Here you will find calculated values of the surface energy, work function, density of states near the Fermi level and mean nearest-neighbour distance for 13 films that contain molybdenum. The calculations were done with PBEsol in GPAW.

| crystal | crystal structure | film | surface energy (J/m²) | work function (eV) | DOS within 0.2 eV of the Fermi level (states/eV per atom) | mean nearest-neighbour distance (Å) |
|---|---|---|---|---|---|---|
| WMo(100) | Cmmm | 7.9 Å | 4.06 | 4.2 | 1.31 | 2.641 |
| MoB(001) | Cmcm | 9.2 Å | 3.85 | 4.4 | 0.65 | 2.035 |
| W3Mo(010) | Immm | 8.9 Å | 3.48 | 4.8 | 0.77 | 2.665 |
| IrMo(11-20) | WC type | 5.5 Å | 3.35 | 4.6 | 1.14 | 2.589 |
| Co2MoB4(001) | Immm | 6.2 Å | 2.74 | 5.2 | 0.63 | 1.928 |
| TiMo(010) | Cmmm | 6.9 Å | 2.43 | 4.8 | 1.19 | 2.643 |
| PtMo(001) | Pmma | 4.9 Å | 2.41 | 5.2 | 0.91 | 2.692 |
| MoB4(110) | Immm | 5.1 Å | 2.32 | 5.0 | 0.39 | 1.805 |
| TaMoN2(10-10) | P-3m1 | 9.9 Å | 2.30 | 4.3 | 0.39 | 2.129 |
| TiMoSi2(010) | P-6m2 | 4.4 Å | 2.24 | 3.7 | 0.91 | 2.485 |
| Mo2AsP(100) | Pmn2_1 | 6.5 Å | 2.06 | 4.4 | 0.78 | 2.394 |
| MoN(110) | I4/mmm | 8.0 Å | 1.99 | 3.8 | 0.51 | 2.000 |
| WMoO4(010) | Cmmm | 10.5 Å | 1.55 | 5.1 | 0.37 | 1.939 |

Crystals with a larger mean nearest-neighbour distance mostly have a higher density of states near the Fermi level as well, though not in every case. W3Mo(010) and IrMo(11-20) go against this tendency. The mean nearest-neighbour distance of W3Mo(010) (2.665 Å) is larger than that of IrMo(11-20) (2.589 Å), yet its density of states near the Fermi level (0.77 states/eV per atom) is lower than the density of states near the Fermi level of IrMo(11-20) (1.14 states/eV per atom).

The same kind of exception appears for PtMo(001) and WMo(100). Although PtMo(001) has the larger mean nearest-neighbour distance, with 2.692 Å against 2.641 Å, the density of states near the Fermi level of PtMo(001) is lower, at 0.91 states/eV per atom compared with 1.31 states/eV per atom for WMo(100). WMo(100) and W3Mo(010) are a useful pair to compare. Their mean nearest-neighbour distance is nearly equal, 2.641 Å and 2.665 Å, while the density of states near the Fermi level differs clearly, 1.31 states/eV per atom and 0.77 states/eV per atom. The largest mean nearest-neighbour distance in the table belongs to PtMo(001), at 2.692 Å. The smallest belongs to MoB4(110), at 1.805 Å.